# Calculated density and volume per atom for a set of crystals of space group Cm

Here we give the density and volume per atom for 11 crystals of space group Cm. These are calculated values, obtained with LAK in VASP 6.6.1. Calculations of this kind do not show whether all of these crystals can be made, and some of them exist only on paper.

\begin{tabular}{lrr}
\hline
crystal & density (g/cm³) & volume per atom (Å³) \\
\hline
TiCrCN & 5.4 & 9.714 \\
ScAlN2 & 4.1 & 10.143 \\
InB2N3 & 4.5 & 11.072 \\
TiW2MoSi5 & 8.5 & 14.158 \\
ScAlIn2N4 & 5.2 & 14.316 \\
Lu2NbAlO7 & 6.0 & 14.526 \\
SnPbBiSbCl2O4 & 6.6 & 19.901 \\
Ir3Te5Se & 9.7 & 24.541 \\
Si3Ge5SnPb & 5.0 & 25.664 \\
Mg3Cd3Se4S2 & 4.0 & 27.129 \\
Al3Ga2Sb4As & 4.4 & 29.259 \\
\hline
\end{tabular}

The volume per atom ranges from 9.714 Å³ for TiCrCN to 29.259 Å³ for Al3Ga2Sb4As. No clear relation between volume per atom and density shows up in this table. Dividing the mean atomic mass of a crystal by its volume per atom gives its density. Taking the mass in u and the volume in Å³, the factor 1.6605 turns this into g/cm³. The 4 crystals that contain nitrogen have a mean volume per atom of 11.311 Å³, compared with 22.168 Å³ for the rest.